**Values of Poisson's ratio and Young's modulus in crystals that contain silver**

All values in the table were calculated with MACE-MPA-0 using MACE 0.3.16. They cover the Poisson's ratio and Young's modulus of 10 crystals that contain silver.

\begin{tabular}{lrrr}
\hline
crystal & structure & Poisson's ratio & Young's modulus (GPa) \\
\hline
TiAg3 & P4/mmm & 0.37 & 70 \\
Ag6AsPO6 & R3 & 0.39 & 46 \\
In5Ag & P4/mmm & 0.44 & 13 \\
Co2AgMo & P4/mmm & 0.33 & 187 \\
NaAg7O4 & R-3m & 0.47 & 10 \\
La2AgIrSb2 & R3m & 0.34 & 64 \\
AlCuAg2 & P3m1 & 0.34 & 85 \\
AgIrGe2 & Pmn2\_1 & 0.36 & 102 \\
CoCu2Ag & C2/m & 0.34 & 124 \\
InAgO & P4/mmm & 0.46 & 20 \\
\hline
\end{tabular}

Where the Young's modulus is higher, the Poisson's ratio is usually lower. The trend does not hold for AgIrGe2 compared with La2AgIrSb2. With a Young's modulus of 102 GPa against 64 GPa, AgIrGe2 still has the higher Poisson's ratio, 0.36 against 0.34. The Poisson's ratio ranges from 0.33 for Co2AgMo to 0.47 for NaAg7O4.